Below are 7 point defects in crystals that contain carbon with their defect formation energy, outward shift of the neighbours and density of states near the Fermi level. All values are calculated: r2SCAN, run in the unnamed code.

```json
[
  {"crystal": "Si3GeC2", "crystal structure": "Cmc2_1", "defect": "Ge-on-Si antisite (site 2 of 3), cell of 24 atoms", "defect formation energy (eV)": 0.823, "mean outward shift of neighbours (Å)": 0.074, "DOS within 0.4 eV of the Fermi level (states/eV per atom)": 0.10},
  {"crystal": "TiW2CN2", "crystal structure": "P-6m2", "defect": "N-on-C antisite, cell of 24 atoms", "defect formation energy (eV)": -0.238, "mean outward shift of neighbours (Å)": 0.005, "DOS within 0.4 eV of the Fermi level (states/eV per atom)": 0.18},
  {"crystal": "Si4Ge3C", "crystal structure": "P-43m", "defect": "Ge-on-C antisite, cell of 32 atoms", "defect formation energy (eV)": -1.628, "mean outward shift of neighbours (Å)": 0.384, "DOS within 0.4 eV of the Fermi level (states/eV per atom)": 0.03},
  {"crystal": "TaNb2SiC4", "crystal structure": "P3m1", "defect": "Ta-on-Si antisite, cell of 32 atoms", "defect formation energy (eV)": -0.507, "mean outward shift of neighbours (Å)": 0.109, "DOS within 0.4 eV of the Fermi level (states/eV per atom)": 0.37},
  {"crystal": "Zr2SiC", "crystal structure": "Pmc2_1", "defect": "C-on-Si antisite, cell of 32 atoms", "defect formation energy (eV)": 0.618, "mean outward shift of neighbours (Å)": 0.269, "DOS within 0.4 eV of the Fermi level (states/eV per atom)": 0.30},
  {"crystal": "Nb10Si6C", "crystal structure": "P-31m", "defect": "Nb vacancy (site 2 of 3), cell of 33 atoms", "defect formation energy (eV)": 1.866, "mean outward shift of neighbours (Å)": -0.100, "DOS within 0.4 eV of the Fermi level (states/eV per atom)": 0.44},
  {"crystal": "Si9C", "crystal structure": "R3m", "defect": "Si vacancy (site 6 of 9), cell of 39 atoms", "defect formation energy (eV)": 3.245, "mean outward shift of neighbours (Å)": -0.283, "DOS within 0.4 eV of the Fermi level (states/eV per atom)": 0.14}
]
```

The defect formation energy and the outward shift of the neighbours tend to move in opposite directions here. The Ge-on-Si antisite in Si3GeC2 and the N-on-C antisite in TiW2CN2 go against this. The Ge-on-Si antisite in Si3GeC2 has the higher defect formation energy (0.823 eV against -0.238 eV), yet its outward shift of the neighbours is larger: 0.074 Å against 0.005 Å. The defect formation energy ranges from -1.628 eV for the Ge-on-C antisite in Si4Ge3C to 3.245 eV for the Si vacancy in Si9C. Neutral defects only. Each energy is for atoms exchanged with the pure elements.